Each of the 11 crystals of three elements in the table was calculated with PW91 in SIESTA, and the columns give the density of states near the Fermi level, formation energy and mean nearest-neighbour distance that came out.

\begin{tabular}{lrrrr}
\hline
crystal & structure & DOS within 0.2 eV of the Fermi level (states/eV per atom) & formation energy (eV/atom) & mean nearest-neighbour distance (Å) \\
\hline
Zr2TiN3 & I4/mmm & 0.380 & -1.971 & 2.20 \\
TaNbN2 & Imm2 & 0.066 & -1.377 & 2.23 \\
TaCrN2 & Imm2 & 0.526 & -1.034 & 2.12 \\
LaZnPt2 & P4/mmm & 0.395 & -0.699 & 2.84 \\
TiVSi4 & F222 & 0.340 & -0.482 & 2.51 \\
ZrRuN2 & P-6m2 & 0.721 & -0.434 & 2.24 \\
Hg2AsI & R3m & 0.041 & -0.308 & 2.68 \\
Li2InNi & F-43m & 0.483 & -0.184 & 2.69 \\
Mn2PI & P-6m2 & 0.588 & -0.161 & 2.65 \\
VSiC2 & P3m1 & 0.434 & -0.025 & 1.92 \\
Si2Sn2C & R3m & 0.193 & 0.650 & 2.32 \\
\hline
\end{tabular}

In this table the mean nearest-neighbour distance and the formation energy show no clear relation to each other.